## Sheets that contain chlorine: electron affinity and band gap

Values for electron affinity and band gap of 8 sheets that contain chlorine come from LDA calculations run in Quantum ESPRESSO 7.5. The crystal structures used here were relaxed with PBE+D3(BJ) first.

| crystal | form | electron affinity (eV) | band gap (eV) |
|---|---|---|---|
| PdPtCl4 | 2 layers | 5.51 | 1.0 |
| ZrNCl | 2 layers | 5.04 | 1.8 |
| ZrHfN2Cl2 | single layer | 4.86 | 2.1 |
| HfNCl | single layer | 4.25 | 2.2 |
| CdCl2 | 2 layers | 4.67 | 3.5 |
| YScCl6 | single layer | 4.39 | 4.0 |
| CaMgCl4 | 2 layers | 3.24 | 5.0 |
| AlClO | 2 layers | 2.45 | 5.6 |

The largest electron affinity belongs to PdPtCl4 (5.51 eV) and the smallest to AlClO (2.45 eV). Crystals with a larger band gap mostly have a smaller electron affinity. One exception is CdCl2. Its band gap is larger than that of HfNCl (3.5 eV vs 2.2 eV), but its electron affinity is larger (4.67 eV vs 4.25 eV).